This table contains 11 crystals that contain germanium. Their density and longitudinal speed of sound were not taken from experiment but calculated with PBEsol in the unnamed plane-wave code.

\begin{tabular}{lrrr}
\hline
crystal & structure & density (g/cm³) & longitudinal speed of sound (km/s) \\
\hline
Ir4SiGe3 & R3 & 15.0 & 4.67 \\
PdPtGe & I-4m2 & 12.7 & 4.36 \\
TiMnRhGe & F-43m & 9.0 & 6.45 \\
Nb5MnGe2 & P-4m2 & 8.8 & 6.08 \\
ZrTiNi2Ge2 & P-4m2 & 7.2 & 6.17 \\
GeO2 & Pa-3 & 6.6 & 8.34 \\
Ge7C & Pmn2\_1 & 5.5 & 5.17 \\
SrCa2Ga3Ge3H3 & R3 & 4.7 & 4.86 \\
BaLi2GeSe4 & I-42m & 4.5 & 3.69 \\
TiGe3N4O2 & P1 & 4.0 & 5.84 \\
Si5GeSn2 & Cmm2 & 4.0 & 5.78 \\
\hline
\end{tabular}

From these values, no systematic dependence of the density on the longitudinal speed of sound can be identified. The longitudinal speed of sound ranges from 3.69 km/s for BaLi2GeSe4 to 8.34 km/s for GeO2.